Crystals of space group Cm: density, mean nearest-neighbour distance and formation energy

Calculated with PBEsol in VASP 6.6.1, the density, mean nearest-neighbour distance and formation energy of 9 crystals of space group Cm are collected in the table below. From the formula alone follows the mean atomic mass, which is therefore not a calculated quantity. It remains open from calculations of this kind whether all these crystals can be made, since some exist only on paper.

```
crystal      density (g/cm³)  mean nearest-neighbour distance (Å)  formation energy (eV/atom)  mean atomic mass (u)
YAl3P4                 2.682                                 2.40                     -0.5873                  36.7
Si2GeC3                3.592                                 1.73                      0.6213                  27.5
AlB5Sb2N4              3.803                                 1.63                     -0.3394                  31.7
AlInSbP                4.549                                 2.53                     -0.1542                  73.6
Al2Ga2Sb3As            4.822                                 2.56                     -0.1657                  79.2
La2SiGeO7              4.875                                 1.82                     -2.9300                  44.6
AlIn6As5P2             5.147                                 2.54                     -0.2263                  82.3
Ga3BSb3N               5.784                                 2.13                      0.1434                  74.9
Al2GaAu3S6             5.818                                 2.30                     -0.3951                  75.6
```

Of all entries, Si2GeC3 shows the highest formation energy and La2SiGeO7 the lowest, with 0.6213 eV/atom and -2.9300 eV/atom respectively. For these crystals, knowing the density says little about the formation energy. With a density of 4.822 g/cm³ for Al2Ga2Sb3As and 4.875 g/cm³ for La2SiGeO7, the two are almost alike in this respect, while their formation energies of -0.1657 eV/atom and -2.9300 eV/atom differ clearly.